Here are 13 crystals that contain nitrogen, each with its density and density of states near the Fermi level as calculated using PBE+D4 in CP2K.

| crystal | structure | density (g/cm³) | DOS within 0.2 eV of the Fermi level (states/eV per atom) |
|---|---|---|---|
| In3SbPN | Imm2 | 5.7 | 0.2 |
| BAsPN | P3m1 | 4.0 | 0.3 |
| Cu2BrN | P-4m2 | 5.7 | 0.5 |
| AlInSbN | P3m1 | 5.3 | 0.2 |
| Ga3SbPN | Imm2 | 5.4 | 0.2 |
| Al2B2AsN3 | R3m | 3.9 | 0.1 |
| Al3AsN2 | Imm2 | 3.8 | 0.1 |
| In3AsN2 | Imm2 | 6.4 | 0.1 |
| Ga2PN | P3m1 | 4.9 | 0.1 |
| In2PN | P3m1 | 5.5 | 0.1 |
| GaInSbN | P3m1 | 6.1 | 0.2 |
| Ga3AsN2 | Imm2 | 5.9 | 0.0 |
| Al2In2SbAs2N | Pmm2 | 5.2 | 0.1 |

- For density, In3AsN2 sits at the upper end of the table with 6.4 g/cm³ and Al3AsN2 at the lower end with 3.8 g/cm³.
- The density and the density of states near the Fermi level show no clear relation to each other here.
- The series Al3AsN2 3.8 g/cm³, Ga3AsN2 5.9 g/cm³, In3AsN2 6.4 g/cm³ shows the density increasing steadily as one element is swapped for the next one down its group.
- The 4 crystals that contain aluminium have a mean density of 4.5 g/cm³, against 5.5 g/cm³ for the rest.